# Table of longitudinal speed of sound, transverse speed of sound and elastic constant C44 for crystals of three elements

In the table I have put together the longitudinal speed of sound, transverse speed of sound and elastic constant C44 of 9 crystals of three elements. I calculated every value myself in SevenNet at the SevenNet-0 level.

```
crystal	longitudinal speed of sound (km/s)	transverse speed of sound (km/s)	C44 (GPa)
Pb2SbF (P4/mmm)	2.8	1.2	11.7
Mn5Ni4Pt (P4/mmm)	4.7	1.8	56.8
CoPdGe (P4/nmm)	4.6	1.8	24.6
Ti3Pb2S2 (R-3m)	3.9	2.0	26.8
Ga2AsP (P-4m2)	4.8	2.5	35.0
Al2CoRh (P4/mmm)	6.0	2.7	74.9
V10Si3Sn3 (P-62m)	5.7	2.7	45.7
Li7HfO6 (R3)	5.9	3.3	50.8
HfGeO4 (P-42_1m)	6.5	3.6	96.1
```

As far as I can see, the longitudinal speed of sound tends to be higher where the transverse speed of sound is higher, with some exceptions. For Ti3Pb2S2 and Mn5Ni4Pt, the relation is reversed. The transverse speed of sound of Ti3Pb2S2 is higher (2.0 km/s against 1.8 km/s), but its longitudinal speed of sound is lower (3.9 km/s against 4.7 km/s).